Calculated band gaps of crystals of space group C2/m that contain fluorine

For 7 crystals of space group C2/m that contain fluorine, the band gaps listed here come from calculations with PBE, carried out in FLEUR. Before these calculations, the crystal structures had been relaxed with a different method, PBEsol. Unlike the other columns, the mean atomic mass needs no calculation of this kind, since it comes straight from the formula.

| crystal | band gap (eV) | mean atomic mass (u) |
|---|---|---|
| Mg3ZnF8 | 5.83 | 24.19 |
| Mg3CdF8 | 5.35 | 28.11 |
| Mg3HgF8 | 3.40 | 35.46 |
| Cs2LiGaH4F2 | 2.58 | 38.45 |
| Sn2OF5 | 1.93 | 43.55 |
| Ba4P2ClF | 1.08 | 83.21 |
| Pb2OF5 | 0.98 | 65.67 |

As a rule, crystals with a larger band gap here have a lower mean atomic mass, though the pattern is not without exceptions. The comparison between Ba4P2ClF and Pb2OF5 breaks the pattern. The band gap is 1.08 eV for Ba4P2ClF and 0.98 eV for Pb2OF5, but the mean atomic mass of Ba4P2ClF, 83.21 u, is higher than the 65.67 u found for Pb2OF5. A mean band gap of 4.86 eV for the 3 crystals that contain magnesium stands against 1.64 eV for all the others. Pb2OF5 has the smallest band gap in the table (0.98 eV), and Mg3ZnF8 the largest (5.83 eV).